Here we look at 6 crystals of space group P4/mmm. Their bulk modulus and lattice parameter c were calculated with rVV10, using VASP 6.6.1, and are given in the table.

```
crystal  bulk modulus (GPa)  c (Å)
Mg3BN3               116.56   7.92
CdSnS2                61.32   5.71
CdPbS2                59.72   5.80
GeSnS2                58.24   5.72
GeSnSe2               51.83   5.95
GeSnTe2               43.23   6.31
```

In this table we could not see any clear relation between the lattice parameter c and the bulk modulus.